Transverse speed of sound and lattice parameter a of crystals of the CsCl type

The table below lists the transverse speed of sound and lattice parameter a of 10 crystals of the CsCl type, all calculated with PET-MAD-S 1.6 in UPET 0.3.1.

```json
[
  {"crystal": "GaRu", "transverse speed of sound (km/s)": 2.703, "a (Å)": 3.00},
  {"crystal": "ZrOs", "transverse speed of sound (km/s)": 2.372, "a (Å)": 3.27},
  {"crystal": "TaMo", "transverse speed of sound (km/s)": 2.361, "a (Å)": 3.23},
  {"crystal": "MgAg", "transverse speed of sound (km/s)": 2.168, "a (Å)": 3.30},
  {"crystal": "LiLu", "transverse speed of sound (km/s)": 1.803, "a (Å)": 3.55},
  {"crystal": "LaTe", "transverse speed of sound (km/s)": 1.737, "a (Å)": 3.95},
  {"crystal": "YAu", "transverse speed of sound (km/s)": 1.729, "a (Å)": 3.60},
  {"crystal": "TaNb", "transverse speed of sound (km/s)": 1.445, "a (Å)": 3.31},
  {"crystal": "TlCl", "transverse speed of sound (km/s)": 1.239, "a (Å)": 3.84},
  {"crystal": "TlI", "transverse speed of sound (km/s)": 1.109, "a (Å)": 4.26}
]
```

TlI tops the list for lattice parameter a with 4.26 Å, while GaRu comes last with 3.00 Å. Where the lattice parameter a is larger, the transverse speed of sound is mostly lower.

LaTe and TaNb go against this tendency. LaTe has the larger lattice parameter a (3.95 Å against 3.31 Å), yet its transverse speed of sound is higher than that of TaNb: 1.737 km/s compared with 1.445 km/s. Although ZrOs and TaNb share nearly the same lattice parameter a (3.27 Å and 3.31 Å), they differ clearly in transverse speed of sound, with 2.372 km/s and 1.445 km/s.